Calculations with r2SCAN in the unnamed code provided the Young's modulus, net spin moment per atom and Debye temperature of 11 crystals that contain chromium, which are presented in the following table.

```
crystal    structure  Young's modulus (GPa)  net moment per atom (μB)  elastic Debye temperature (K)
CrReO4         P-43m                     43                     0.833                         222.34
CrPd4           I4/m                    126                     0.706                         282.31
CrPd3Pt           Cm                    145                     0.670                         279.28
Cr2Pd5Pt      I4/mmm                    173                     0.779                         320.51
Cr2Pd3Pt5         Pm                    173                     0.617                         275.03
CrPdPt3           Cm                    183                     0.602                         274.51
CrPt4           I4/m                    193                     0.571                         266.44
ZnCr2O4     I4_1/amd                    206                     0.000                         582.58
Cr2Pd3Pt3       Fmmm                    208                     0.733                         319.81
V2CrRh5         Amm2                    297                     0.325                         465.47
VCrB4           Pmma                    525                     0.366                        1090.15
```

- The data suggest an inverse tendency: where the Young's modulus is higher, the net spin moment per atom is usually smaller.
- Cr2Pd3Pt3 and Cr2Pd3Pt5 go against this tendency. Cr2Pd3Pt3 has the higher Young's modulus of the two (208 GPa against 173 GPa). Yet its net spin moment per atom is larger: 0.733 μB against 0.617 μB.
- The mean net spin moment per atom is 0.684 μB for the 6 entries that contain palladium and 0.419 μB for all other entries.